The substitution energy and density of states near the Fermi level shown for these 10 point defects in crystals that contain barium come from PBE calculations run in GPAW.

| crystal | crystal structure | defect | substitution energy (eV) | DOS within 0.4 eV of the Fermi level (states/eV per atom) |
|---|---|---|---|---|
| BaAl2P2 | P6_3/mmc | As-doped, cell of 30 atoms | 0.1 | 0.10 |
| Ba2TiNbO6 | P4/mmm | Sn-doped, cell of 40 atoms | 4.9 | 0.23 |
| Ba2ZrNbO6 | P4/mmm | F-doped, cell of 40 atoms | 0.6 | 0.24 |
| BaCaAl8 | Cmmm | K-doped, cell of 40 atoms | 1.3 | 0.29 |
| BaAl9Fe2 | P6/mmm | Ga-doped, cell of 24 atoms | 1.8 | 0.30 |
| BaSi2 | CdI2 type | K-doped, cell of 27 atoms | 1.2 | 0.33 |
| BaAl5O9 | P6_3/mmc | C-doped, cell of 30 atoms | 7.7 | 0.38 |
| BaPtSi | P2_13 | Fe-doped, cell of 24 atoms | 2.7 | 0.39 |
| Cs2BaHfS4 | P-3m1 | K-doped, cell of 32 atoms | 3.0 | 0.81 |
| Ba3N | P6_3/mcm | Hf-doped, cell of 24 atoms | 0.0 | 0.98 |

In this table, the substitution energy and the density of states near the Fermi level show no clear relation.

Each defect is neutral, and its energy is for atoms exchanged with the pure elements.